## Point defects in crystals that contain oxygen: maximum atomic spin moment and maximum gap near the Fermi level

This table gathers the maximum atomic spin moment and maximum gap near the Fermi level of 9 point defects in crystals that contain oxygen, all computed at the LDA+U level with SIESTA. The crystal structures used here had previously been relaxed with r2SCAN.

```
crystal    crystal structure                        defect  max. spin moment of an atom (μB)  max. gap near the Fermi level (eV)
LiCoO2                  R-3m  Co vacancy, cell of 27 atoms                             0.342                                0.92
Mg3ZnO4                 C2/m    Au-doped, cell of 32 atoms                             0.461                                1.11
MgMnO2                  C2/m    Cr-doped, cell of 32 atoms                             4.595                                1.13
Zr2HfTiO8              I-42m     V-doped, cell of 60 atoms                             1.117                                2.01
AgReO4                I4_1/a  Ag vacancy, cell of 23 atoms                             0.190                                2.29
LiTaO3                   R3c    Zn-doped, cell of 40 atoms                             0.725                                2.94
LiNbO3                   R-3    Hg-doped, cell of 40 atoms                             0.287                                2.94
MnAl2O4               spinel    Cu-doped, cell of 28 atoms                             4.463                                3.00
MgO                rock salt    Ni-doped, cell of 54 atoms                             1.642                                3.47
```

The maximum gap near the Fermi level ranges from 0.92 eV for the Co vacancy in LiCoO2 to 3.47 eV for Ni-doped MgO. The maximum gap near the Fermi level does not appear to follow the maximum atomic spin moment in any recognisable way here.